Here are 9 sheets that contain sulfur together with their band gap, electron affinity and ionisation energy. These values are calculated, not measured: the method is PBE+D3(BJ), and the program is GPAW.

| crystal | form | band gap (eV) | electron affinity (eV) | ionisation energy (eV) |
|---|---|---|---|---|
| Au2WS4 | 2 layers | 0.891 | 4.187 | 5.08 |
| Zr2TiSe3S3 | single layer | 0.255 | 5.309 | 5.56 |
| Bi2S3 | parallel, S over Bi | 0.895 | 5.073 | 5.97 |
| PtS2 | parallel, S over S | 1.326 | 4.704 | 6.03 |
| GaS | turned 180°, S over S | 2.240 | 3.854 | 6.09 |
| PdPtS4 | single layer | 1.167 | 5.153 | 6.32 |
| Zr2Hf3S10 | 2 layers | 1.037 | 5.309 | 6.35 |
| SiSn3S8 | 2 layers | 1.205 | 5.344 | 6.55 |
| SI2O6 | 2 layers | 2.002 | 5.278 | 7.28 |

Reading down the ionisation energy column, SI2O6 has the highest value at 7.28 eV, and Au2WS4 has the lowest at 5.08 eV. In most rows, the ionisation energy is higher when the band gap is larger. This is a tendency rather than a strict rule. An exception appears with PtS2 and Zr2Hf3S10. Although PtS2 has the larger band gap (1.326 eV against 1.037 eV), its ionisation energy of 6.03 eV is lower than the 6.35 eV of Zr2Hf3S10.